The table lists Poisson's ratio and volume per atom for 6 crystals of two elements, calculated with CHGNet 0.3.0 in the chgnet package.

| crystal | structure | Poisson's ratio | volume per atom (Å³) |
|---|---|---|---|
| FeNi3 | Cu3Au type | 0.349 | 10.92 |
| HfO2 | rutile | 0.327 | 12.72 |
| MoSi2 | P6_222 | 0.422 | 13.59 |
| GaAs | rock salt | 0.402 | 20.06 |
| GaAs | NiAs type | 0.431 | 20.32 |
| Ge7Sn | P-43m | 0.459 | 25.36 |

- Poisson's ratio ranges from 0.327 for HfO2 to 0.459 for Ge7Sn.
- The table shows a tendency for volume per atom to follow Poisson's ratio. Crystals with a higher Poisson's ratio mostly have a larger volume per atom.
- An exception: FeNi3 has a higher Poisson's ratio than HfO2 (0.349, 0.327), while its volume per atom of 10.92 Å³ is smaller than the 12.72 Å³ of HfO2.